# Volume per atom and lattice parameter c of crystals of space group P2_1 that contain sulfur

The volume per atom and lattice parameter c of 11 crystals of space group P2_1 that contain sulfur are collected here. Each value is the result of a calculation with PET-MAD-S 1.6 in UPET.

```
crystal     volume per atom (Å³)   c (Å)
Na5InSe2S2                 24.75  7.9238
KAgGeS3                    25.46  7.5639
NaAgGeS3                   23.74  7.2798
LiAgGeS3                   21.39  6.8681
Zr2Se3S                    23.15  6.6989
Hf2S3O                     18.76  6.5462
Ru2Sb2TeS                  20.52  6.4731
In4TeS3                    27.10  6.3943
Ir2SbAsS2                  17.64  5.9657
Ru2PS2Br                   16.40  5.8887
Co2SbAsS2                  15.55  5.7208
```

The volume per atom is largest for In4TeS3, at 27.10 Å³, and smallest for Co2SbAsS2, at 15.55 Å³. The volume per atom mostly follows the lattice parameter c. A larger lattice parameter c usually comes with a larger volume per atom.

LiAgGeS3 and In4TeS3 go against this. Although LiAgGeS3 has the larger lattice parameter c of the two (6.8681 Å and 6.3943 Å), its volume per atom of 21.39 Å³ is smaller than the 27.10 Å³ of In4TeS3. Crystals that contain antimony, 3 in all, average 17.90 Å³ in volume per atom, against 22.59 Å³ for the rest.